**Calculated lattice parameter a, density of states near the Fermi level and density of crystals of the CsCl type**

For 10 crystals of the CsCl type, we collect here the lattice parameter a, density of states near the Fermi level and density as obtained from PW91 calculations carried out in SIESTA.

```
crystal   a (Å)  DOS within 0.2 eV of the Fermi level (states/eV per atom)  density (g/cm³)
RuSi     2.9477                                                        0.1              8.4
NiPt     2.9899                                                        1.7             15.8
TiNi     3.0073                                                        1.4              6.5
CoPt     3.0183                                                        1.7             15.3
TiRu     3.0869                                                        0.3              8.4
PtIr     3.1367                                                        1.5             20.8
WMo      3.1780                                                        0.5             14.5
NbW      3.2448                                                        0.6             13.5
CdAg     3.3760                                                        0.3              9.5
ScAg     3.4279                                                        0.8              6.3
```

The largest lattice parameter a in the table belongs to ScAg (3.4279 Å), and the smallest to RuSi (2.9477 Å). For these crystals, the density and the lattice parameter a appear to vary independently of one another.